### The volume per atom, elastic constant C11 and elastic constant C12 of crystals of two elements

Using SIESTA with PBEsol+D3, the volume per atom, elastic constant C11 and elastic constant C12 were calculated for each of 14 crystals of two elements, and the table records the results.

\begin{tabular}{lrrrr}
\hline
crystal & structure & volume per atom (Å³) & C11 (GPa) & C12 (GPa) \\
\hline
KH & rock salt & 21.584 & 32 & 5 \\
MgTe & wurtzite & 32.921 & 55 & 35 \\
MgI2 & CdI2 type & 33.181 & 56 & 16 \\
MgBr2 & CdI2 type & 25.812 & 68 & 19 \\
MgCl2 & CdI2 type & 21.683 & 75 & 19 \\
Ag2O & Pn-3m & 17.488 & 84 & 92 \\
GaAs & zinc blende & 22.693 & 111 & 52 \\
Au2O & Pn-3m & 17.233 & 117 & 123 \\
Cu2O & Pn-3m & 12.411 & 125 & 130 \\
ZnS & zinc blende & 19.137 & 131 & 83 \\
ZnO & zinc blende & 11.697 & 137 & 129 \\
AlN & zinc blende & 10.423 & 287 & 160 \\
Si3N4 & I-43d & 9.613 & 363 & 197 \\
AlN & rock salt & 8.246 & 487 & 154 \\
\hline
\end{tabular}

The table showed a tendency for the volume per atom to be smaller in crystals whose elastic constant C12 was higher. One exception was MgTe. Its elastic constant C12 of 35 GPa was higher than the 5 GPa of KH, but its volume per atom of 32.921 Å³ was larger than the 21.584 Å³ of KH. For the 4 entries that contain magnesium, the mean volume per atom came to 28.399 Å³, whereas the other entries gave 15.053 Å³.